Below: ionisation energy, band gap and surface energy for 8 films with (100) faces that contain nitrogen, as calculated with PBE in Quantum ESPRESSO 7.5.

| crystal | crystal structure | film | ionisation energy (eV) | band gap (eV) | surface energy (J/m²) |
|---|---|---|---|---|---|
| AlGa2P2N(100) | Imm2 | 7.3 Å | 5.14 | 0.48 | 0.766 |
| GaIn2N3(100) | I-4m2 | 6.9 Å | 5.36 | 0.62 | 1.323 |
| YSc2InN4(100) | I-4m2 | 4.7 Å | 3.58 | 0.89 | 0.847 |
| Mg3PN(100) | Pnma | 11.8 Å | 3.41 | 1.17 | 1.038 |
| Ga3As2N(100) | Imm2 | 7.6 Å | 5.21 | 1.18 | 0.471 |
| YAlGaN3(100) | P2_1 | 5.1 Å | 3.48 | 1.54 | 1.504 |
| Sc4InN5(100) | I4/m | 7.2 Å | 3.90 | 1.64 | 1.417 |
| MgSiN2(100) | Pna2_1 | 13.3 Å | 4.79 | 2.22 | 1.852 |

In most cases, a crystal with a larger band gap also showed a higher surface energy. Against this tendency, the surface energy of Ga3As2N(100) (0.471 J/m²) was lower than that of GaIn2N3(100) (1.323 J/m²), even though Ga3As2N(100) had the larger band gap (1.18 eV against 0.62 eV). Averaged over the 4 crystals that contain gallium, the band gap was 0.95 eV, against 1.48 eV for the rest.